**Elastic constant C13 and Debye temperature of crystals of space group I-4**

Calculations with PET-MAD-S 1.6 in UPET were carried out for 9 crystals of space group I-4, and the resulting elastic constant C13 and Debye temperature are collected in the table.

| crystal | C13 (GPa) | elastic Debye temperature (K) |
|---|---|---|
| LiZnPTe4 | 18.16 | 163.2 |
| Li2AlInTe4 | 22.73 | 178.6 |
| LiZnPSe4 | 23.75 | 223.8 |
| GaIn4As5 | 44.75 | 248.6 |
| NaInW2O8 | 65.84 | 254.6 |
| Li2ZnSiS4 | 40.59 | 370.9 |
| ZrSi4C5 | 152.30 | 757.0 |
| Al4GaN5 | 145.14 | 862.2 |
| Si4SnC5 | 122.44 | 891.5 |

A higher Debye temperature mostly goes together with a higher elastic constant C13 in this table. A counterexample is given by Si4SnC5 and ZrSi4C5. Although Si4SnC5 has the higher Debye temperature (891.5 K against 757.0 K), a lower elastic constant C13 is obtained for it (122.44 GPa against 152.30 GPa). The lowest elastic constant C13 is obtained for LiZnPTe4 (18.16 GPa) and the highest elastic constant C13 for ZrSi4C5 (152.30 GPa). When only the 4 crystals that contain lithium are considered, the mean elastic constant C13 is 26.31 GPa. The rest average 106.09 GPa. Whether each of these crystals can be made is not settled by calculations like these, and some exist only on paper.